Computed minimum direct gap and elastic constant C44 of crystals that contain oxygen

Listed: 7 crystals that contain oxygen, with their minimum direct gap and elastic constant C44 from LDA calculations in SIESTA 5.4.2.

| crystal | structure | minimum direct gap (eV) | C44 (GPa) |
|---|---|---|---|
| CdSnO3 | R32 | 0.5 | 52.05 |
| Ba2LiBrO6 | Fm-3m | 0.2 | 84.47 |
| Mg4SiSnO8 | F-43m | 3.2 | 95.09 |
| BaSnO2 | P4mm | 1.0 | 45.06 |
| KBa2BrO6 | Fm-3m | 1.4 | 34.50 |
| NaBiO3 | R3c | 0.5 | 61.68 |
| KAlO2 | Fd-3m | 2.9 | 76.71 |

Minimum direct gap and elastic constant C44 appear unrelated in these data. The minimum direct gap is largest for Mg4SiSnO8 (3.2 eV) and smallest for Ba2LiBrO6 (0.2 eV).